# Table of band gaps for crystals that contain caesium

For this part of the report, 16 crystals that contain caesium were calculated with revPBE in ABINIT 10.8.3, and their band gaps are given in the table. The atomic positions and cell shapes came from an earlier relaxation with PBE. No calculation was needed for the mean atomic mass, as it was obtained from the formula of each crystal.

\begin{tabular}{lrr}
\hline
crystal & mean atomic mass (u) & band gap (eV) \\
\hline
CsPbI3 (Pnma) & 144 & 2.6 \\
Cs4SnPb3I12 (Pm) & 140 & 2.3 \\
Cs2SnPbI6 (Pmn2\_1) & 135 & 2.3 \\
Cs4Sn3PbI12 (Pm) & 131 & 2.2 \\
CsSnI3 (Pnma) & 126 & 2.2 \\
Cs2GeSnI6 (P4/m) & 122 & 0.5 \\
CsGaTe2 (C2/c) & 114 & 1.5 \\
Cs4PbBr6 (R-3c) & 111 & 4.0 \\
Cs8BaPbBr12 (R-3) & 108 & 4.1 \\
Cs4BaBr6 (R-3c) & 104 & 4.5 \\
CsSnBr3 (cubic perovskite) & 98 & 0.7 \\
Cs2RbSn3Br9 (P-3m1) & 95 & 0.7 \\
CsLuS2 (R-3m) & 93 & 2.3 \\
CsGaTeS (Cc) & 91 & 2.3 \\
CsCrP2Se7 (C2) & 73 & 0.8 \\
CsGaS2 (C2/c) & 67 & 3.2 \\
\hline
\end{tabular}

The largest band gap in the table was found for Cs4BaBr6, at 4.5 eV, while the smallest band gap was that of Cs2GeSnI6, at 0.5 eV. Sorting the crystals by band gap did not bring them into any recognisable order of mean atomic mass. Averaged over the 7 crystals that contain tin, the band gap was 1.6 eV. For the other crystals it was 2.8 eV. Band gaps calculated with revPBE are usually smaller than measured ones.